I calculated the substitution energy and change in volume per atom of 13 point defects in crystals that contain titanium with r2SCAN+D3(BJ), using VASP 6.6.1, and put the results in the table below.

```
crystal,crystal structure,defect,substitution energy (eV),change in volume (%)
TiSnSe4,P2/m,"Bi-doped, cell of 24 atoms",0.6,7.32
TiMoS4,P-6m2,"Se-doped, cell of 24 atoms",0.4,0.95
TiSnS4,P-3m1,"In-doped, cell of 24 atoms",3.7,0.79
TiSeS,P-3m1,"Cl-doped, cell of 24 atoms",-0.5,0.67
TiSnTe2S2,P3m1,"As-doped, cell of 24 atoms",1.0,0.43
TiSnSeS3,P3m1,"Br-doped, cell of 24 atoms",-0.6,0.25
TiSn2S6,P-3m1,"Sb-doped, cell of 36 atoms",1.2,0.21
HfTiSe4,P-3m1,"S-doped, cell of 24 atoms",-0.3,-0.69
TiMoSe2S2,P3m1,"As-doped, cell of 24 atoms",1.9,-0.78
HfTiS4,P3m1,"V-doped, cell of 24 atoms",1.8,-0.80
TiTe2,CdI2 type,"Se-doped, cell of 27 atoms",-0.7,-0.80
HfTiSe2S2,P2/m,"Al-doped, cell of 24 atoms",2.1,-0.84
TiPtTe2Se2,Pm,"P-doped, cell of 24 atoms",1.2,-3.84
```

- I get the largest change in volume per atom for Bi-doped TiSnSe4, 7.32 %, and the smallest change in volume per atom for P-doped TiPtTe2Se2, -3.84 %.
- I can't see any clear relation between the substitution energy and the change in volume per atom in this table.
- Averaged over the 5 crystals that contain tin, the change in volume per atom is 1.80 %. For the rest it is -0.77 %.

I treated the defects as neutral and took the pure elements as the reference for exchanged atoms.